### Calculated densities of states near the Fermi level, crystals that contain silicon

The following table holds densities of states near the Fermi level of 8 crystals that contain silicon, as computed with WC in Elk. Before these calculations, another method, PBEsol, relaxes the crystal structures. Mean atomic mass needs no calculation. The formula fixes it.

```
crystal	structure	DOS within 0.2 eV of the Fermi level (states/eV per atom)	mean atomic mass (u)
MoSi2	I4/mmm	0.08	50.71
NiSi2	fluorite	0.30	38.29
AuSiAs	half-Heusler	0.30	99.99
TaSi2	P6_422	0.34	79.04
SiPb3	P3m1	0.40	162.42
TaSiC2	P3m1	0.49	58.26
Ti2SiGe	Pmma	0.50	49.11
NiPd3Ir2Si3	Pm	0.51	94.07
```

Among these crystals, NiPd3Ir2Si3 shows the highest density of states near the Fermi level (0.51 states/eV per atom), while MoSi2 shows the lowest (0.08 states/eV per atom). Comparing the density of states near the Fermi level with the mean atomic mass across the table reveals no clear pattern.